**Calculated minimum direct gaps for crystals that contain selenium**

The minimum direct gaps below were calculated for 15 crystals that contain selenium with PBE+D3, using GPAW. Structures come from an earlier relaxation with PBE+D3(BJ). Unlike the other columns, the mean atomic mass is taken from the formula.

| crystal | structure | mean atomic mass (u) | minimum direct gap (eV) |
|---|---|---|---|
| Ga4In4Se5S3 | P3m1 | 76.8 | 0.604 |
| GaInSe2 | Pmn2_1 | 85.6 | 0.485 |
| GaInSe2 | P-3m1 | 85.6 | 0.423 |
| InSe | R3m | 96.9 | 0.293 |
| Ga2SeS | P-3m1 | 62.6 | 1.192 |
| SnSeS | P2/m | 76.6 | 0.969 |
| GaInTeSe | R3m | 97.8 | 0.373 |
| GaInSeS | P-6m2 | 73.9 | 0.604 |
| Sb2TeSeS | R3m | 96.4 | 0.478 |
| SbAsTeSe2 | R3m | 96.4 | 0.280 |
| SnSe2 | CdI2 type | 92.2 | 0.819 |
| Ga3InTeSe3 | P3m1 | 86.1 | 0.381 |
| GaSe | R3m | 74.3 | 0.796 |
| In4Se3S | P3m1 | 91.0 | 0.397 |
| Al6Se5S | Cm | 49.1 | 1.563 |

- At 1.563 eV, the minimum direct gap of Al6Se5S is the largest in the table. At 0.280 eV, that of SbAsTeSe2 is the smallest.
- In most cases, a crystal with a higher mean atomic mass has a smaller minimum direct gap.
- One exception is SnSe2 compared with GaInSe2 (Pmn2_1): a higher mean atomic mass (92.2 u against 85.6 u), but a larger minimum direct gap (0.819 eV against 0.485 eV).
- Sb2TeSeS also deviates. Its mean atomic mass of 96.4 u is higher than the 86.1 u of Ga3InTeSe3, but its minimum direct gap of 0.478 eV is larger than the 0.381 eV of Ga3InTeSe3.